## Results for point defects in crystals that contain tellurium: defect formation energy, outward shift of the neighbours and maximum shift of a host atom

Calculated values of defect formation energy, outward shift of the neighbours and maximum shift of a host atom follow for 8 point defects in crystals that contain tellurium. Method: LDA. Program: GPAW 26.7.0.

| crystal | crystal structure | defect | defect formation energy (eV) | mean outward shift of neighbours (Å) | max. shift of a host atom (Å) |
|---|---|---|---|---|---|
| Zn5TeC2 | P-62m | Zn vacancy (site 2 of 2), −2% biaxial strain in the (0001) plane, cell of 23 atoms | 2.1 | -0.01 | 0.379 |
| GaInTe2 | R-3m | In vacancy, cell of 27 atoms | 0.5 | -0.07 | 0.188 |
| BiSb3Te6 | – | Te vacancy (site 6 of 6), sheet, cell of 19 atoms | 1.3 | -0.06 | 0.219 |
| ScSnSbTe4 | – | Sn-on-Sb antisite, sheet, cell of 28 atoms | -0.3 | 0.03 | 0.038 |
| Cd6Te2SeS3 | P3m1 | Se-on-Te antisite (site 1 of 2), cell of 36 atoms | -0.5 | -0.13 | 0.138 |
| BaTe | rock salt | Te vacancy, cell of 31 atoms | 3.8 | 0.05 | 0.050 |
| Ge2TeS | Cm | Ge vacancy (site 1 of 2), cell of 35 atoms | 0.8 | 0.10 | 0.351 |
| Na2Zn3Te4 | P-43m | Na vacancy (site 2 of 2), cell of 35 atoms | 1.6 | -0.37 | 0.373 |

The outward shift of the neighbours does not follow the defect formation energy in any clear way in this set. The outward shift of the neighbours of the Ge vacancy in Ge2TeS is the largest in the set (0.10 Å). The outward shift of the neighbours of the Na vacancy in Na2Zn3Te4 is the smallest (-0.37 Å).

The defect energies assume neutral defects. Atoms added or removed come from or go to the pure elements.